**Crystals of space group Pm-3m: calculated density and volume per atom**

Here are the density and volume per atom I calculated for 14 crystals of space group Pm-3m, using PBE as implemented in VASP. Unlike the other columns, the mean atomic mass was not calculated but simply taken from the formula.

```
crystal   density (g/cm³)  mean atomic mass (u)  volume per atom (Å³)
Al3Si2N3             3.31                  22.4                  11.2
Be3S5                2.85                  23.4                  13.7
ScTi3N3              4.79                  32.9                  11.4
Sc4BP3               3.27                  35.4                  18.0
NaZr4                5.14                  77.6                  25.0
Sr3RhP               3.84                  79.3                  34.3
Mg3Re2               6.53                  89.1                  22.6
Tc                   9.92                  97.0                  16.2
Sn4Se3               5.52                 101.7                  30.6
Pd4Os                9.65                 123.2                  21.2
Bi2Te3               6.61                 160.2                  40.2
Pb4Te3Se             7.83                 161.3                  34.2
ZrHg3Sn              8.78                 162.3                  30.7
Ta4Ag               12.24                 166.3                  22.6
```

The density follows the mean atomic mass fairly well, in the sense that crystals whose mean atomic mass is higher mostly have a higher density too. Bi2Te3 and Tc go against the trend. With a mean atomic mass of 160.2 u, Bi2Te3 lies above Tc at 97.0 u, while its density is lower, at 6.61 g/cm³ against 9.92 g/cm³. Bi2Te3 is the less dense of the two even though its atoms are heavier, because they take up more room, 40.2 Å³ per atom against 16.2 Å³ for Tc. Since density is the mean atomic mass divided by the volume per atom, this accounts for it entirely. The density ranges from 2.85 g/cm³ for Be3S5 up to 12.24 g/cm³ for Ta4Ag.